Crystals of three elements and their Debye temperature, shear modulus and minimum optical phonon frequency

For 13 crystals of three elements, we calculated the Debye temperature, shear modulus and minimum optical phonon frequency with PBEsol as implemented in the unnamed plane-wave code.

```
crystal   structure  elastic Debye temperature (K)  shear modulus (GPa)  min. optical phonon at Γ (cm⁻¹)
Sc4GaN5        Immm                            807               143.77                             91.5
Sc4GaN5        C2/m                            796               139.65                            115.4
TiNiSi        P-62m                            603               105.82                            138.7
Nb2RuMo      P4/mmm                            415                97.76                            123.4
ZrTaGe2      P4/mmm                            320                60.28                             70.2
TiNbCu2        Pmmm                            361                53.48                            125.1
Cu2AgPt        P4mm                            274                49.88                            100.8
Al2NiAg     Heusler                            353                42.47                            116.4
Th2BiN2      I4/mmm                            234                40.95                             56.3
AlWSe4         C2/m                            281                38.22                             54.6
Pb5SeS4        C2/m                            226                32.24                             41.6
MgZn3Se4         Cm                            257                23.06                             49.9
WPbS4        I4_1/a                            162                11.57                             35.3
```

A higher Debye temperature generally goes with a higher shear modulus, although not in every case. TiNbCu2 and ZrTaGe2 run against this tendency. TiNbCu2 has the higher Debye temperature of the two (361 K against 320 K), yet its shear modulus is lower (53.48 GPa against 60.28 GPa). Of all crystals listed, Sc4GaN5 (Immm) has the highest shear modulus (143.77 GPa), while WPbS4 has the lowest shear modulus (11.57 GPa). A mean shear modulus of 108.12 GPa is found for the 3 crystals that contain nitrogen, while the other crystals average 51.48 GPa.